## Boron interstitials and their calculated defect formation energy and maximum shift of a host atom

The entries in the table are the defect formation energy and maximum shift of a host atom of 12 boron interstitials, computed with PET-OMat-S in UPET 0.3.1.

| crystal | crystal structure | defect | defect formation energy (eV) | max. shift of a host atom (Å) |
|---|---|---|---|---|
| BN | Cmc2_1 | B interstitial, +1% biaxial strain in the (11-20) plane, cell of 33 atoms | 12.02 | 0.75 |
| TaNbN2 | P-3m1 | B interstitial, cell of 33 atoms | 4.45 | 1.52 |
| ZrN | NiAs type | B interstitial, cell of 37 atoms | 4.39 | 0.43 |
| BaB6 | Pm-3m | B interstitial, cell of 29 atoms | 3.62 | 0.75 |
| LiBC5 | Amm2 | B interstitial, cell of 29 atoms | 3.54 | 0.44 |
| ZrSiS | P4/nmm | B interstitial, cell of 25 atoms | 2.95 | 0.17 |
| TaNbC2 | P-6m2 | B interstitial, cell of 49 atoms | 2.25 | 0.51 |
| ThIr2Si2 | P4/nmm | B interstitial, cell of 31 atoms | 1.76 | 0.33 |
| BaRu2P2 | I4/mmm | B interstitial, cell of 26 atoms | 1.39 | 0.12 |
| FeCo | CsCl type | B interstitial, cell of 33 atoms | 1.13 | 0.40 |
| CuIr | R-3m | B interstitial, cell of 33 atoms | 0.29 | 0.42 |
| Ti | fcc | B interstitial, cell of 28 atoms | −0.42 | 0.13 |

Of the crystals listed, the B interstitial in TaNbN2 has the largest maximum shift of a host atom, 1.52 Å, and the B interstitial in BaRu2P2 the smallest, 0.12 Å. Crystals with a larger maximum shift of a host atom tend to have a higher defect formation energy as well, although the trend is not without exceptions. The trend does not hold for the B interstitial in CuIr and the B interstitial in ZrSiS. With 0.42 Å, the B interstitial in CuIr has the larger maximum shift of a host atom (against 0.17 Å for the B interstitial in ZrSiS), but its defect formation energy is lower: 0.29 eV against 2.95 eV. Taking the 3 crystals that contain nitrogen as one group and the rest as another, the mean maximum shift of a host atom comes to 0.90 Å and 0.36 Å.